Each of the 11 crystals that contain lutetium in the table has its maximum zone-centre phonon frequency without LO shift and density listed, as calculated with LDA in GPAW.

| crystal | structure | max. phonon at Γ, no LO shift (cm⁻¹) | density (g/cm³) |
|---|---|---|---|
| LuIr | CsCl type | 134.1 | 17.24 |
| LuAu2 | I4/mmm | 138.9 | 16.72 |
| LuPtBi | half-Heusler | 134.0 | 13.92 |
| LuPtSb | half-Heusler | 151.6 | 12.52 |
| Lu3PbC | Pm-3m | 469.0 | 12.22 |
| LuNiSb | half-Heusler | 203.1 | 10.38 |
| LuIn3 | Cu3Au type | 149.8 | 9.76 |
| LaLuN2 | P4/mmm | 433.7 | 9.23 |
| LuF3 | P-3m1 | 460.6 | 7.33 |
| LuMg | CsCl type | 233.8 | 7.00 |
| LuBSe3 | R-3c | 740.2 | 6.14 |

The density and the maximum zone-centre phonon frequency without LO shift tend to move in opposite directions: a higher density usually comes with a lower maximum zone-centre phonon frequency without LO shift. The tendency does not hold for Lu3PbC and LuMg. The density of Lu3PbC is higher, at 12.22 g/cm³ against 7.00 g/cm³, but its maximum zone-centre phonon frequency without LO shift is higher: 469.0 cm⁻¹ against 233.8 cm⁻¹. The highest density in the table belongs to LuIr, at 17.24 g/cm³. At the other end is LuBSe3, with 6.14 g/cm³.